Using the unnamed code with r2SCAN, we computed the mean nearest-neighbour distance and maximum zone-centre phonon frequency without LO shift of 10 crystals of space group R3m. The results are listed in the table. Unlike the other columns, the mean atomic mass did not come from the calculations, since it follows from the formula alone.

| crystal | mean nearest-neighbour distance (Å) | mean atomic mass (u) | max. phonon at Γ, no LO shift (cm⁻¹) |
|---|---|---|---|
| CdHgTeSe | 2.7066 | 129.89 | 157.86 |
| MgZn4S5 | 2.3424 | 44.61 | 400.16 |
| Ga3InSb4 | 2.6737 | 101.38 | 218.99 |
| AlIn4Sb3As2 | 2.6785 | 100.14 | 317.78 |
| InBSbN | 1.8928 | 65.35 | 883.00 |
| InBSbAs | 2.2865 | 80.58 | 699.13 |
| GaInSb2 | 2.7046 | 107.02 | 208.02 |
| InBSbP | 2.1995 | 69.59 | 677.73 |
| MgSnN2 | 2.0451 | 42.76 | 681.81 |
| Al4SbAsP2 | 2.4234 | 45.82 | 452.74 |

InBSbN had the highest maximum zone-centre phonon frequency without LO shift of all the crystals, 883.00 cm⁻¹, whereas the maximum zone-centre phonon frequency without LO shift of CdHgTeSe was the lowest, 157.86 cm⁻¹. I found that a higher maximum zone-centre phonon frequency without LO shift usually went together with a smaller mean nearest-neighbour distance. An exception to this was AlIn4Sb3As2: its maximum zone-centre phonon frequency without LO shift (317.78 cm⁻¹) was higher than that of Ga3InSb4 (218.99 cm⁻¹), but its mean nearest-neighbour distance (2.6785 Å) was larger than that of Ga3InSb4 (2.6737 Å). The 3 crystals that contain boron had a mean maximum zone-centre phonon frequency without LO shift of 753.29 cm⁻¹, while the mean for the remaining crystals was 348.19 cm⁻¹.